Density and minimum direct gap of crystals of space group P4/mmm from calculation

The table below lists the density and minimum direct gap of 9 crystals of space group P4/mmm, calculated at the PBE level with the unnamed plane-wave code.

```
crystal      density (g/cm³)  minimum direct gap (eV)
NaCa2Nb3O10            3.898                    2.088
Ca2ScTaO6              5.080                    2.096
YScAl2O6               4.732                    2.500
LuYSc2O6               5.819                    2.536
NaCa2Ta3O10            5.771                    2.634
CaHfAl2O6              6.141                    2.906
SrZr2PbO6              6.523                    3.066
ZrHfO4                 8.322                    3.357
Ca2ZrHfO6              5.274                    3.740
```

- In general, a higher density goes along with a larger minimum direct gap in this set.
- This trend does not hold for every pair, however. Of CaHfAl2O6 and Ca2ZrHfO6, CaHfAl2O6 has the higher density (6.141 g/cm³ against 5.274 g/cm³), yet its minimum direct gap (2.906 eV) is smaller than that of Ca2ZrHfO6 (3.740 eV).
- A mean minimum direct gap of 3.388 eV is found for the 3 crystals that contain zirconium, against 2.460 eV for the remaining crystals.